Change in volume per atom and maximum gap near the Fermi level across point defects in crystals that contain tungsten

Below are change in volume per atom and maximum gap near the Fermi level of 8 point defects in crystals that contain tungsten. The values come from rVV10 calculations run in the unnamed plane-wave code.

| crystal | crystal structure | defect | change in volume (%) | max. gap near the Fermi level (eV) |
|---|---|---|---|---|
| WMo3Te6Se2 | Imm2 | As-doped, cell of 24 atoms | -0.79 | 0.4 |
| W2Mo2Te5Se2S | Cm | As-doped, cell of 24 atoms | -1.18 | 0.4 |
| WMo3O12 | Pm | 4.17% N | 0.49 | 0.6 |
| W3MoS8 | P-6m2 | V-doped, cell of 48 atoms | -0.47 | 0.7 |
| WS2 | P6_3/mmc | Nb-doped, cell of 24 atoms | 0.52 | 0.6 |
| WMoTeSe3 | Cm | As-doped, cell of 24 atoms | -0.59 | 0.5 |
| WMo3Te4Se4 | P3m1 | Sb-doped, cell of 36 atoms | -0.44 | 0.3 |
| WMoSe2S2 | P3m1 | Bi-doped, cell of 36 atoms | 2.34 | 0.2 |

Change in volume per atom is largest for Bi-doped WMoSe2S2, at 2.34 %, and smallest for As-doped W2Mo2Te5Se2S, at -1.18 %. In this set, change in volume per atom does not follow maximum gap near the Fermi level in any clear way.